## Calculated minimum optical phonon frequency, maximum zone-centre phonon frequency without LO shift and mean nearest-neighbour distance for crystals of four elements

In this exercise we look at 11 crystals of four elements. Their minimum optical phonon frequency, maximum zone-centre phonon frequency without LO shift and mean nearest-neighbour distance were calculated with vdW-DF-cx, using SIESTA, and are listed in the table.

| crystal | structure | min. optical phonon at Γ (cm⁻¹) | max. phonon at Γ, no LO shift (cm⁻¹) | mean nearest-neighbour distance (Å) |
|---|---|---|---|---|
| InCuAgIr | Pmmm | 107.84 | 214.93 | 2.747 |
| InNiCuAg | Pmmm | 85.68 | 228.07 | 2.660 |
| ScInGeS | P3m1 | 80.00 | 276.93 | 2.602 |
| MgZnTeSe | R3m | 29.61 | 279.38 | 2.538 |
| AlInPCl | R3m | 17.05 | 374.76 | 2.602 |
| Al3CuP2Te2 | P-4m2 | 46.72 | 418.25 | 2.472 |
| ScInCS | P3m1 | 75.07 | 615.64 | 2.221 |
| Y2ScAlN4 | Cmmm | -206.15 | 664.54 | 2.241 |
| KAlNCl | R3m | -119.36 | 933.22 | 2.176 |
| AlSiPbH | P3m1 | -26.42 | 1301.88 | 2.118 |
| KAl2TlH8 | Cmmm | 27.29 | 1786.42 | 1.915 |

For the mean nearest-neighbour distance, the extremes are InCuAgIr at 2.747 Å and KAl2TlH8 at 1.915 Å. On the whole, the mean nearest-neighbour distance is smaller where the maximum zone-centre phonon frequency without LO shift is higher. AlInPCl goes against this tendency. Its maximum zone-centre phonon frequency without LO shift is higher than that of MgZnTeSe (374.76 cm⁻¹ against 279.38 cm⁻¹), yet its mean nearest-neighbour distance, 2.602 Å, is larger than the 2.538 Å of MgZnTeSe. Should the phonon table contain a negative frequency, read it as an imaginary frequency. The structure is then not stable in the form that was computed.